The density, Young's modulus and electronic permittivity of crystals that contain zinc

For 6 crystals that contain zinc, we calculated the density, Young's modulus and electronic permittivity with PBE, using VASP, and gathered the results in the table.

```
crystal      structure  density (g/cm³)  Young's modulus (GPa)  electronic relative permittivity
ZnSiN2            R-3m            5.727                 288.23                             6.892
CdZnS2            P3m1            4.355                  59.98                             6.034
Mg2ZnCdS4        I-42m            3.203                  57.69                             4.923
MgZnSeS           P3m1            3.563                  57.20                             5.359
Mg2ZnCdTe4          Pm            4.547                  37.41                             6.882
CsRbCaZnBr6      F-43m            3.920                  26.94                             3.408
```

Crystals with a higher density tend to have a higher electronic permittivity as well, though not in every case. CsRbCaZnBr6 and Mg2ZnCdS4 go against this trend. CsRbCaZnBr6 has the higher density (3.920 g/cm³ against 3.203 g/cm³), yet its electronic permittivity is lower, at 3.408 against 4.923. Of all the crystals here, ZnSiN2 has the highest density (5.727 g/cm³) and Mg2ZnCdS4 the lowest (3.203 g/cm³). Among the 3 crystals that contain sulfur, the mean density is 3.707 g/cm³. The remaining crystals average 4.731 g/cm³.